## Calculated distance to the site's neighbours and change in volume per atom for point defects in crystals that contain silicon

Here are 10 point defects in crystals that contain silicon. The columns show distance to the site's neighbours and change in volume per atom. These are calculated values. The method is r2SCAN+rVV10, and the program is the unnamed code.

| crystal | crystal structure | defect | mean distance to neighbours (Å) | change in volume (%) |
|---|---|---|---|---|
| Co2SiGe | P2_1 | 25% Sb | 2.7040 | 6.0 |
| PtSi | Pnma | Al-doped, cell of 32 atoms | 2.6558 | 0.3 |
| NiRuSi2 | P2_1 | 25% Ir | 2.6426 | 0.3 |
| NiSi | P2_13 | 25% Sn | 2.5627 | 12.1 |
| CoSi | P2_13 | Ni-doped, cell of 32 atoms | 2.5168 | 1.0 |
| Si | diamond | Cd-doped, cell of 54 atoms | 2.5122 | 0.8 |
| FeSi | CsCl type | Mn-doped, cell of 32 atoms | 2.3455 | 0.0 |
| HfNi2Si2 | I4/mmm | 10% Cu | 2.2902 | 0.4 |
| Si7C | C2/m | N-doped, cell of 32 atoms | 2.1329 | 0.8 |
| Si2N2O | Cmc2_1 | 12.5% Ru | 1.9121 | 3.5 |

The top value of the distance to the site's neighbours belongs to Co2SiGe with 25% Sb: 2.7040 Å. The bottom value belongs to Si2N2O with 12.5% Ru: 1.9121 Å. The distance to the site's neighbours and the change in volume per atom show no clear relation in this table.